## Calculated product of resistivity and mean free path and minimum optical phonon frequency for crystals that contain titanium

The table below lists the product of resistivity and mean free path and minimum optical phonon frequency of 11 crystals that contain titanium, calculated with PBE in VASP.

```
crystal   structure  resistivity × mean free path (×10⁻¹⁶ Ω m²)  min. optical phonon at Γ (cm⁻¹)
TiTaAlMo      F-43m                                      59.581                           156.77
HfTiCN         P3m1                                      12.795                           188.26
TiGa3        I4/mmm                                      14.603                           105.49
TiTaAl2      P4/mmm                                      10.121                           128.62
TiNbCN       P4/mmm                                       7.059                           227.14
TiCoNiMo      F-43m                                       8.780                           165.71
TiNbRu2     Heusler                                       9.737                           171.08
TiAlCoNi       P4mm                                      11.354                           165.15
TiTaCo2      P4/mmm                                       9.843                           114.29
TiH2       fluorite                                      10.880                          1108.36
TiTaMo2        P2/m                                       5.715                           134.46
```

For the crystals considered here, the product of resistivity and mean free path and the minimum optical phonon frequency vary largely independently of each other. A comparison of group means shows that the 3 crystals that contain aluminium average 27.019 ×10⁻¹⁶ Ω m² in product of resistivity and mean free path, and the others 9.927 ×10⁻¹⁶ Ω m². The largest product of resistivity and mean free path in the table belongs to TiTaAlMo (59.581 ×10⁻¹⁶ Ω m²), whereas the smallest product of resistivity and mean free path is found for TiTaMo2 (5.715 ×10⁻¹⁶ Ω m²).